**Table of band gap and effective electron mass: single layers**

This table holds the band gap and effective electron mass of 7 single layers, calculated with LDA in FLEUR. The structures were relaxed beforehand with r2SCAN+D3(BJ), not with the method used here.

```
crystal  band gap (eV)  electron mass (mₑ)
Sb2Te3            0.67                0.09
BiTeI             1.47                0.17
WS2               1.83                0.29
SnO2              2.73                0.35
SiSeS             0.60                0.24
CdCl2             3.74                0.44
In2TeSe           1.02                0.16
```

As a rule in this table, a larger band gap goes together with a larger effective electron mass. In2TeSe and SiSeS go against this. In2TeSe has the larger band gap of the two, 1.02 eV compared with 0.60 eV, but its effective electron mass, 0.16 mₑ, is smaller than the 0.24 mₑ of SiSeS. Among the entries, 3 crystals contain tellurium. Their mean effective electron mass is 0.14 mₑ, while the others average 0.33 mₑ.